Table of Debye temperature, elastic constant C11, volume per atom and elastic constant C12 for crystals that contain lithium

Listed below are 9 crystals that contain lithium with their Debye temperature, elastic constant C11, volume per atom and elastic constant C12. The values were calculated in GPAW at the r2SCAN+D3(BJ) level.

```
crystal	elastic Debye temperature (K)	C11 (GPa)	volume per atom (Å³)	C12 (GPa)
LiInTe2 (I-42d)	164.10	36.6	32.49	21
Li2Te (antifluorite)	282.59	50.6	22.50	17
LiHg (CsCl type)	182.47	52.0	17.58	33
LiInS2 (I-42d)	267.47	53.0	22.40	34
Li3As (Fm-3m)	500.67	66.6	13.85	32
Li3BrCl2 (I4/mmm)	380.50	68.3	17.62	17
LiMg2Ag (Heusler)	360.71	72.3	17.82	41
Li3P (Fm-3m)	716.38	76.5	12.68	36
Li2S (antifluorite)	614.80	89.3	15.09	21
```

- No crystal in the table had a Debye temperature above that of Li3P, which was 716.38 K, or below that of LiInTe2, which was 164.10 K.
- The elastic constant C11 tended to follow the Debye temperature. Crystals whose Debye temperature was higher generally showed a higher elastic constant C11.
- One counterexample was Li3As, whose Debye temperature of 500.67 K was higher than that of LiMg2Ag, at 360.71 K. Its elastic constant C11, 66.6 GPa, was nevertheless lower than the 72.3 GPa found for LiMg2Ag.